For 7 antimony-doped crystals that contain selenium, the change in volume per atom and distance to the site's neighbours were calculated with rev-vdW-DF2 using VASP, and the values are given below.

```
crystal     crystal structure                                                                defect  change in volume (%)  mean distance to neighbours (Å)
PtSe2               CdI2 type                                            Sb-doped, cell of 27 atoms                  2.90                            2.715
W3MoTe2Se6               P3m1                                            Sb-doped, cell of 36 atoms                  2.20                            2.887
TiPtSe2S2               P-3m1                                            Sb-doped, cell of 24 atoms                  2.17                            2.565
WSeS                    P-6m2                                            Sb-doped, cell of 24 atoms                  1.93                            2.751
ZrSnSe3S                 P3m1                                            Sb-doped, cell of 24 atoms                  0.40                            2.764
NbRhTe2Se2                 Pm                                            Sb-doped, cell of 24 atoms                 -0.24                            2.758
WMoSe4                  P-6m2  Sb-doped, +2.4% biaxial strain in the (0001) plane, cell of 24 atoms                 -0.24                            2.690
```

The values show no evident connection between the distance to the site's neighbours and the change in volume per atom.